Crystals of space group P4/nmm that contain nitrogen: elastic constant C12, lattice parameter a, elastic constant C13 and elastic constant C44

The table lists the elastic constant C12, lattice parameter a, elastic constant C13 and elastic constant C44 of 13 crystals of space group P4/nmm that contain nitrogen. All values were calculated with PET-MAD-S 1.6 in UPET.

| crystal | C12 (GPa) | a (Å) | C13 (GPa) | C44 (GPa) |
|---|---|---|---|---|
| VWN | 270 | 2.98 | 145.8 | 85.8 |
| TiNbN2 | 264 | 3.06 | 147.3 | 82.7 |
| TaRuN | 244 | 3.01 | 147.0 | 151.5 |
| RuWN | 238 | 2.79 | 221.1 | 59.5 |
| SrRuN2 | 226 | 3.85 | 84.4 | 46.8 |
| SrSiN2 | 206 | 3.64 | 58.6 | 90.5 |
| HfTiN2 | 204 | 3.12 | 88.4 | 102.8 |
| ZrWN | 196 | 3.01 | 109.2 | 64.6 |
| VAlN | 164 | 2.89 | 100.0 | 29.4 |
| CaPdBN | 91 | 3.76 | 80.8 | 60.9 |
| ThNCl | 62 | 4.06 | 52.9 | 32.6 |
| SrZnNF | 54 | 3.68 | 56.6 | 15.4 |
| ThBrN | 48 | 4.07 | 32.4 | 30.7 |

Sort the crystals by lattice parameter a. The elastic constant C13 then mostly falls. So a larger lattice parameter a tends to mean a lower elastic constant C13. Compare TiNbN2 and VAlN. The lattice parameter a is larger for TiNbN2, 3.06 Å against 2.89 Å. Still, the elastic constant C13 of TiNbN2 is higher, 147.3 GPa against 100.0 GPa. Compare SrRuN2 and SrSiN2 as well. The lattice parameter a is 3.85 Å for SrRuN2 and 3.64 Å for SrSiN2. The larger lattice parameter a thus belongs to SrRuN2. Even so, the elastic constant C13 of SrRuN2 (84.4 GPa) is higher than that of SrSiN2 (58.6 GPa). Now group the crystals. Those that contain tungsten number 3. Their lattice parameter a averages 2.93 Å, against 3.51 Å for the others. Of all the crystals, ThBrN has the largest lattice parameter a. It is 4.07 Å. At the other end stands RuWN, with 2.79 Å.